We consider 11 crystals that contain cobalt. Their maximum atomic spin moment, formation energy and volume per atom were calculated at the PBE+U level with VASP and are listed in the table. The column for the mean atomic mass is derived from the formula rather than from the calculations.

\begin{tabular}{lrrrrr}
\hline
crystal & structure & max. spin moment of an atom (μB) & formation energy (eV/atom) & volume per atom (Å³) & mean atomic mass (u) \\
\hline
CoBiO3 & Pnma & 3.0 & -1.42 & 12.07 & 63.18 \\
K3V2CoO8 & C2/m & 3.1 & -2.16 & 15.33 & 29.01 \\
LaCo2Bi2O7 & Cmc2\_1 & 2.4 & -1.96 & 13.75 & 65.56 \\
Ba3CoO4F & I4/mcm & 2.9 & -2.78 & 17.34 & 61.55 \\
CoNiGeO4 & C2/m & 2.7 & -1.66 & 10.62 & 36.32 \\
Li3Fe4CoO8 & P-1 & 4.3 & -1.81 & 9.53 & 26.95 \\
K2Mn2CoO4 & C2/c & 4.5 & -1.67 & 15.99 & 34.56 \\
Mg3Mn3CoO8 & C2/m & 4.6 & -2.28 & 10.49 & 28.31 \\
ZrTa2CoO8 & P2 & 2.8 & -3.16 & 11.98 & 53.34 \\
VCo2SbO6 & Cmcm & 2.7 & -1.80 & 13.76 & 38.66 \\
Rb3Co2F9 & P6\_3/mmc & 3.2 & -2.63 & 16.94 & 38.95 \\
\hline
\end{tabular}

- Among these crystals, Mg3Mn3CoO8 has the largest maximum atomic spin moment, 4.6 μB, and LaCo2Bi2O7 the smallest, 2.4 μB.
- As a rule, though not without exceptions, the crystals with the higher mean atomic masses show the smaller maximum atomic spin moments.
- Compared with CoNiGeO4, CoBiO3 has a higher mean atomic mass (63.18 u versus 36.32 u) but a maximum atomic spin moment that is larger (3.0 μB versus 2.7 μB), contrary to the general tendency.
- One more departure from the trend concerns Ba3CoO4F and VCo2SbO6, where the crystal with the higher mean atomic mass, Ba3CoO4F at 61.55 u against 38.66 u, does not have the expected maximum atomic spin moment: its value of 2.9 μB is larger than the 2.7 μB found for VCo2SbO6.